## Crystals that contain sulfur: computed mean nearest-neighbour distance, band gap and density

This table holds 13 crystals that contain sulfur. Its columns give the mean nearest-neighbour distance, band gap and density. All values came from PBE calculations in ABINIT.

| crystal | mean nearest-neighbour distance (Å) | band gap (eV) | density (g/cm³) |
|---|---|---|---|
| TiS (rock salt) | 2.48 | 0.00 | 4.3 |
| Hg2SeS (P3m1) | 2.63 | 0.00 | 7.4 |
| LiTaS2 (P6_3/mmc) | 2.32 | 0.16 | 5.6 |
| Al2S3 (R-3c) | 2.39 | 2.46 | 2.8 |
| CaS (rock salt) | 2.85 | 2.37 | 2.6 |
| KTaSO2 (P4/mmm) | 2.28 | 0.85 | 5.8 |
| Li4GeS3O (Cmc2_1) | 2.07 | 1.83 | 2.4 |
| GeSnS2 (P4/mmm) | 2.83 | 0.00 | 4.7 |
| HfS (WC type) | 2.61 | 0.00 | 10.1 |
| TiSiSN2 (Cm) | 1.86 | 1.31 | 3.1 |
| CdSnSeS (P4/mmm) | 2.86 | 0.00 | 5.9 |
| BaSrZr2S6 (P-6m2) | 2.73 | 0.00 | 3.9 |
| Ti2Si2SN4O (Cm) | 1.80 | 1.99 | 3.2 |

The 3 crystals that contain oxygen had a mean band gap of 1.56 eV. The others averaged 0.63 eV. Density and band gap tended to move in opposite directions. A higher density usually came with a smaller band gap. KTaSO2 went against this. Its density was higher than that of BaSrZr2S6 (5.8 g/cm³ against 3.9 g/cm³). Yet its band gap was larger: 0.85 eV against 0.00 eV. LiTaS2 and TiS also broke the trend. The density of LiTaS2 was 5.6 g/cm³, and that of TiS was 4.3 g/cm³. So LiTaS2 had the higher density. Even so, its band gap of 0.16 eV was larger than the 0.00 eV of TiS. These were calculated crystals. The calculations did not show that all can be made, and some exist only on paper.